# Computed formation energy, elastic constant C11 and lattice parameter a of crystals of space group P3m1 that contain carbon

The table below lists the formation energy, elastic constant C11 and lattice parameter a of 7 crystals of space group P3m1 that contain carbon. All values were calculated with PET-OMat-S+D3(BJ) in UPET.

```
crystal  formation energy (eV/atom)  C11 (GPa)  a (Å)
SiSnC2                        0.372     326.35  3.325
HfSiC2                       −0.138     297.52  3.300
Si3PbC4                       0.334     345.61  3.218
Si3SnC4                       0.079     377.42  3.193
TiSiC2                       −0.153     334.80  3.179
Si7SnC8                      −0.102     435.12  3.130
Si3GeC4                      −0.137     465.70  3.110
```

- The largest lattice parameter a in the table was found for SiSnC2, at 3.325 Å, while the smallest lattice parameter a was that of Si3GeC4, at 3.110 Å.
- Crystals with a larger lattice parameter a tended to have a lower elastic constant C11.
- An exception to this was SiSnC2: its lattice parameter a (3.325 Å) was larger than that of HfSiC2 (3.300 Å), but its elastic constant C11 (326.35 GPa) was higher than that of HfSiC2 (297.52 GPa).
- The lattice parameter a increased steadily along the series Si3GeC4 3.110 Å, Si3SnC4 3.193 Å, Si3PbC4 3.218 Å, in which one element moved down its group.